Work function and density of states near the Fermi level of films with (001) faces

The following table contains calculated work function and density of states near the Fermi level for 17 films with (001) faces. All calculations used PBEsol and were run in Quantum ESPRESSO.

| crystal | crystal structure | film | work function (eV) | DOS within 0.2 eV of the Fermi level (states/eV per atom) |
|---|---|---|---|---|
| Zr3CN2(001) | I4/mmm | 6.9 Å | 2.42 | 0.25 |
| ZrNb2CN2(001) | I4/mmm | 13.3 Å | 3.06 | 0.37 |
| Li4RhH4(001) | I4/m | 4.1 Å | 3.08 | 0.24 |
| MoO2(001) | P4_2/mnm | 4.7 Å | 3.18 | 0.34 |
| Ti2CrN3(001) | Immm | 8.8 Å | 3.42 | 0.42 |
| ScGe(001) | Cmcm | 16.8 Å | 3.72 | 0.53 |
| MoGe2(001) | Pnma | 12.8 Å | 4.02 | 0.37 |
| In(001) | I4/mmm | 9.0 Å | 4.04 | 0.49 |
| Ti(001) | fcc | 10.3 Å | 4.11 | 1.94 |
| AuSn4(001) | Ccce | 12.9 Å | 4.22 | 0.49 |
| YSb(001) | rock salt | 18.4 Å | 4.25 | 0.12 |
| Ni3Sn2Bi2(001) | C2/m | 10.4 Å | 4.25 | 0.57 |
| ScC(001) | rock salt | 4.6 Å | 4.56 | 1.22 |
| MnSe2(001) | Pa-3 | 11.6 Å | 4.78 | 0.73 |
| FeB(001) | Pnma | 5.9 Å | 4.81 | 0.60 |
| AlCu2Ru2(001) | – | 7 Å, Cu at the surface | 4.84 | 1.08 |
| RhRu(001) | C2/m | 4.1 Å | 5.11 | 1.53 |

As a rule, though not in every case, the density of states near the Fermi level is higher for crystals whose work function is larger. YSb(001) and Ti2CrN3(001) depart from this trend: YSb(001) has the larger work function (4.25 eV against 3.42 eV), yet its density of states near the Fermi level is lower (0.12 states/eV per atom against 0.42 states/eV per atom). The density of states near the Fermi level ranges from 0.12 states/eV per atom for YSb(001) to 1.94 states/eV per atom for Ti(001).